The volume per atom and density tabulated here were calculated for 10 crystals of space group I-43d. The calculations used PET-OMAD-S and were run in UPET 0.3.1. The mean atomic mass listed here requires no calculation beyond averaging the atomic masses in the formula.

```
crystal    volume per atom (Å³)  density (g/cm³)  mean atomic mass (u)
Si3N4                      9.62            3.459                    20
Ge3N4                     11.28            5.761                    39
Cu3As                     13.45            8.197                    66
Sn3N4                     14.68            6.659                    59
Si3P4                     18.01            2.742                    30
Zr3Ni3Sb4                 18.33            8.488                    94
La3Pt3Bi4                 25.83           11.813                   184
La4Sb3                    31.57            6.919                   132
Sr4Bi3                    36.05            6.433                   140
Ba4Bi3                    41.44            6.733                   168
```

The highest density in the table belongs to La3Pt3Bi4 (11.813 g/cm³). The lowest density belongs to Si3P4 (2.742 g/cm³). As a rule, though not without exceptions, the crystals with a higher density are also those with a higher mean atomic mass. Cu3As and Sr4Bi3 illustrate an exception: the density of Cu3As (8.197 g/cm³) is higher than that of Sr4Bi3 (6.433 g/cm³), but the mean atomic mass of Cu3As (66 u) is lower than that of Sr4Bi3 (140 u). Volume per atom decides the comparison here. At 36.05 Å³ for Sr4Bi3 and 13.45 Å³ for Cu3As, it more than offsets the heavier atoms of Sr4Bi3, which is why Sr4Bi3 is less dense. In the same way, although the density of Zr3Ni3Sb4 (8.488 g/cm³) is higher than that of Ba4Bi3 (6.733 g/cm³), the mean atomic mass of Zr3Ni3Sb4 (94 u) is lower than that of Ba4Bi3 (168 u). The less dense crystal is Ba4Bi3, even though its atoms are heavier than those of Zr3Ni3Sb4. This is because they take up more space (41.44 Å³ per atom, compared with 18.33 Å³).